Below are the band gap and effective hole mass of 6 crystals of three elements. None of these values is measured: each was calculated with LAK, using VASP. The geometries come from an earlier relaxation with r2SCAN.

```
crystal  structure  band gap (eV)  hole mass (mₑ)
CdPb2S3       Immm           1.24            0.35
Al6AsP5         Cm           2.30            0.37
PbZrO3        Amm2           3.30            0.63
Zr3SiO8       P2/m           3.33            2.17
ZrSi3O8       Immm           3.92            1.63
HfSiO4      I4_1md           4.11            1.75
```

HfSiO4 has the largest band gap in the table, at 4.11 eV, whereas the smallest band gap belongs to CdPb2S3, at 1.24 eV. The effective hole mass and the band gap broadly move together. A crystal with a larger effective hole mass will usually have a larger band gap, though not always. Compare Zr3SiO8 with ZrSi3O8: Zr3SiO8 has the larger effective hole mass (2.17 mₑ against 1.63 mₑ) but the smaller band gap (3.33 eV against 3.92 eV). Averaged over the 3 crystals that contain silicon, the band gap is 3.79 eV. The remaining crystals average 2.28 eV.